Listed are 15 crystals of space group P3m1 that contain nitrogen with their density and lattice parameter a, all computed at the PBEsol level in GPAW 26.7.0.

| crystal | density (g/cm³) | a (Å) |
|---|---|---|
| Al3SbPN | 3.62 | 3.68 |
| Sc5Al3N8 | 3.62 | 3.59 |
| YScN2 | 4.46 | 3.83 |
| YGaN2 | 5.26 | 3.54 |
| B3SbAs2N2 | 5.44 | 3.05 |
| YInN2 | 5.85 | 3.69 |
| TiVCrN3 | 6.08 | 2.94 |
| AlWN2 | 8.97 | 2.97 |
| Zr2HfCN2 | 9.28 | 3.24 |
| HfTiNbN3 | 9.58 | 3.09 |
| HfTiMoN3 | 9.87 | 3.07 |
| HfWN2 | 12.51 | 3.14 |
| NbW3CN3 | 14.11 | 2.89 |
| HfWN | 15.52 | 3.11 |
| TaW3CN3 | 15.86 | 2.89 |

Crystals with a larger lattice parameter a mostly have a lower density. HfWN2 and TiVCrN3 run against the tendency. HfWN2 has the larger lattice parameter a, 3.14 Å against 2.94 Å, yet the higher density, 12.51 g/cm³ against 6.08 g/cm³. Another exception concerns Zr2HfCN2, whose lattice parameter a of 3.24 Å is larger than the 3.05 Å of B3SbAs2N2, but whose density of 9.28 g/cm³ is higher than the 5.44 g/cm³ of B3SbAs2N2. Similar lattice parameter a does not imply similar density: HfTiNbN3 and HfWN have 3.09 Å and 3.11 Å but 9.58 g/cm³ and 15.52 g/cm³. The 3 crystals that contain yttrium have a mean lattice parameter a of 3.69 Å, the others one of 3.14 Å.